# Computed volume per atom and density for a set of crystals that contain aluminium

Using the unnamed code at the PBE level, we have calculated the volume per atom and density of 12 crystals that contain aluminium. The results are collected in the table below. The mean atomic mass is not a calculated quantity but follows directly from the chemical formula.

```
crystal,mean atomic mass (u),volume per atom (Å³),density (g/cm³)
BeAl (P4/mmm),18.00,12.6,2.37
Be3Al5 (P4/mmm),20.24,13.6,2.48
Al3H (Pmmn),20.49,13.5,2.52
Al2C (I4/mmm),21.99,11.8,3.10
Al4P (I4/mmm),27.78,20.8,2.22
YAl3N4 (I-42m),28.23,12.3,3.81
ScAl3F (P-6m2),28.98,30.4,1.58
KAl (R-3m),33.04,31.4,1.75
Al2BAs2 (I4/mmm),42.92,18.5,3.86
Al4Co3Ni (P4/mmm),42.93,11.8,6.06
Al2Cd3P4 (R-3m),57.23,25.9,3.67
AlCu6 (P6_3/m),58.32,12.2,7.91
```

YAl3N4 and AlCu6 have nearly the same volume per atom (12.3 Å³ and 12.2 Å³) but clearly different values of the density (3.81 g/cm³ and 7.91 g/cm³). On the whole, the data show an inverse tendency, with a lower density mostly found alongside a larger volume per atom.

One exception is Al2Cd3P4 relative to BeAl. The volume per atom is 25.9 Å³ for Al2Cd3P4 and 12.6 Å³ for BeAl, but the density of Al2Cd3P4, 3.67 g/cm³, is higher than the 2.37 g/cm³ of BeAl. Al2Cd3P4 exhibits the larger volume per atom yet the higher density, a result attributable to its mean atomic mass of 57.23 u, compared with 18.00 u for BeAl.